Using GPAW 26.7.0 at the SCAN level, we calculated the minimum direct gap and effective hole mass of 13 crystals of three elements. The values are listed below. Each crystal structure was first relaxed with PBEsol, and the calculations were then performed on the relaxed structures.

| crystal | structure | minimum direct gap (eV) | hole mass (mₑ) |
|---|---|---|---|
| TaNbN2 | Imm2 | 0.8 | 0.2 |
| InB3P4 | I-42m | 0.8 | 0.3 |
| Al4GaP5 | Imm2 | 2.0 | 0.3 |
| Al3P2N | P3m1 | 0.5 | 0.4 |
| Sc2InN3 | P-3m1 | 2.6 | 0.4 |
| ScInN2 | Pm | 2.0 | 0.6 |
| KInSe2 | I4/mcm | 2.3 | 0.8 |
| SnSiO4 | Cmmm | 2.9 | 1.4 |
| TiSiO4 | Cmmm | 1.5 | 1.8 |
| YAlN2 | P3m1 | 2.9 | 2.0 |
| YTaO4 | Cmmm | 3.2 | 2.3 |
| ScGaN2 | P3m1 | 2.7 | 2.5 |
| NbInO4 | C2/m | 4.3 | 2.7 |

There is a general tendency for the minimum direct gap to rise with the effective hole mass: a larger effective hole mass mostly goes with a larger minimum direct gap. The trend does not hold everywhere. Compare TiSiO4 and Sc2InN3, with an effective hole mass of 1.8 mₑ and 0.4 mₑ respectively. Although TiSiO4 has the larger effective hole mass, its minimum direct gap of 1.5 eV is smaller than the 2.6 eV found for Sc2InN3.

The same is true of Al3P2N and Al4GaP5. With an effective hole mass of 0.4 mₑ, Al3P2N sits above Al4GaP5 at 0.3 mₑ, yet the minimum direct gap of Al3P2N (0.5 eV) is smaller than that of Al4GaP5 (2.0 eV). NbInO4 has the largest minimum direct gap in the table, at 4.3 eV, whereas the smallest minimum direct gap belongs to Al3P2N, at 0.5 eV.